### The shear modulus and bulk modulus of crystals of space group R-3m

Here we turn to 12 crystals of space group R-3m, whose shear modulus and bulk modulus were calculated with PET-OMAD-S. All calculations were made in UPET, and the table below sets out the results.

```
crystal   shear modulus (GPa)  bulk modulus (GPa)
Hf2VB6                 211.63              239.82
ZrTa2B6                195.75              257.60
YSc4N5                 155.41              194.41
Hf2AgN3                 80.31              186.56
Ta2Nb3P5                67.59              174.54
CuAg3Ru4                66.48              208.77
ScAlP2                  50.85              103.79
TaBiS2                  34.64               95.29
Al3Cu                   25.47               84.75
KLaS2                   19.37               36.57
LaCuO2                  17.41              115.05
K4PBr                    6.83               10.46
```

As a broad tendency, the crystals with the higher bulk modulus are also those with the higher shear modulus, but the tendency admits exceptions. Compare CuAg3Ru4 with Hf2AgN3. The bulk modulus is 208.77 GPa for CuAg3Ru4 and 186.56 GPa for Hf2AgN3, so that of CuAg3Ru4 is higher. Even so, the shear modulus of CuAg3Ru4, 66.48 GPa, is lower than that of Hf2AgN3, 80.31 GPa.